**Calculated mean nearest-neighbour distance and elastic constant C13 of crystals that contain niobium**

The following table contains calculated mean nearest-neighbour distance and elastic constant C13 for 15 crystals that contain niobium. All calculations used PET-OMat-S and were run in UPET.

```
crystal              mean nearest-neighbour distance (Å)  C13 (GPa)
Nb2GaAsS4 (P-3m1)                                 2.5162       28.2
NbSi3Ge3C (R3m)                                   2.1267       67.2
NbMnC (I-4m2)                                     2.0301       72.8
Nb2Al3Ni (P6_3/mmc)                               2.5801       91.5
TaNbGa2N4 (P-6m2)                                 2.1531      111.7
TiNb3N4 (P-6m2)                                   2.2167      136.3
Ta3NbC4 (P4/mmm)                                  2.2248      142.1
NbMo2 (P4/mmm)                                    2.7676      146.6
NbO2 (rutile)                                     2.0436      163.8
NbCo6W (P4/mmm)                                   2.5324      168.8
NbW2CN2 (P-6m2)                                   2.2050      170.6
NbMoN (P3m1)                                      2.1311      171.3
Zr2Nb3C2N3 (R3m)                                  2.2439      180.0
Ta4Nb3C7 (R-3m)                                   2.2326      212.5
ZrTaNb4N6 (P3m1)                                  2.2141      229.8
```

We find no consistent trend linking the elastic constant C13 to the mean nearest-neighbour distance among the entries listed. NbSi3Ge3C (2.1267 Å) and NbMoN (2.1311 Å) differ little in mean nearest-neighbour distance. Their elastic constants C13, 67.2 GPa and 171.3 GPa, are however clearly distinct.

Whether each of these crystals can actually be prepared is not addressed by the calculations, and several exist only as theoretical structures.